### Silicon vacancies: outward shift of the neighbours, defect formation energy and maximum shift of a host atom

I calculated the outward shift of the neighbours, defect formation energy and maximum shift of a host atom of 11 silicon vacancies with MACE-MPA-0, using MACE, and put the results in the table below.

```
crystal    crystal structure                                                               defect  mean outward shift of neighbours (Å)  defect formation energy (eV)  max. shift of a host atom (Å)
Si6Ge5Sn                  Cm                           Si vacancy (site 4 of 6), cell of 23 atoms                                  -0.6                          1.27                          2.116
Si4GePb                 P3m1                           Si vacancy (site 2 of 4), cell of 23 atoms                                  -0.6                         -0.26                          2.108
Si5Ge2C                 Pmm2                           Si vacancy (site 2 of 3), cell of 31 atoms                                  -0.3                          1.15                          0.497
TaAlSi2O8              I-4m2                           Si vacancy (site 2 of 2), cell of 23 atoms                                  -0.3                         11.04                          1.304
Si                  I4_1/amd  Si vacancy, +1% biaxial strain in the (001) plane, cell of 31 atoms                                  -0.3                          2.63                          0.260
SiGeO4                   I-4                                         Si vacancy, cell of 29 atoms                                  -0.3                         12.49                          0.943
Ni3Si             Cu3Au type                                         Si vacancy, cell of 31 atoms                                   0.0                          3.12                          0.001
Ni5Pt3Si8                 Pm                           Si vacancy (site 1 of 8), cell of 31 atoms                                   0.0                          1.42                          0.115
SiO2                   I-42d  Si vacancy, +1% biaxial strain in the (001) plane, cell of 23 atoms                                   0.0                          7.25                          0.275
Si2GeSnO8               Cmm2                           Si vacancy (site 2 of 2), cell of 23 atoms                                   0.1                         13.07                          0.198
Ti2Si3C5                P3m1                           Si vacancy (site 1 of 3), cell of 29 atoms                                   0.4                          5.55                          0.454
```

The maximum shift of a host atom ranges from 0.001 Å for the Si vacancy in Ni3Si up to 2.116 Å for the Si vacancy in Si6Ge5Sn. Crystals with a larger outward shift of the neighbours mostly have a smaller maximum shift of a host atom, though not in every case. I'd point to the Si vacancy in Ti2Si3C5 and the Si vacancy in Ni3Si as one exception. The outward shift of the neighbours is 0.4 Å for the Si vacancy in Ti2Si3C5 and 0.0 Å for the Si vacancy in Ni3Si, while the maximum shift of a host atom is 0.454 Å for the Si vacancy in Ti2Si3C5 and 0.001 Å for the Si vacancy in Ni3Si, so the maximum shift of a host atom of the Si vacancy in Ti2Si3C5 is larger despite its larger outward shift of the neighbours. Taking only the 5 crystals that contain germanium, the average maximum shift of a host atom is 1.172 Å. The remaining crystals average 0.402 Å. Each defect is neutral, and its energy assumes atoms are exchanged with the pure elements.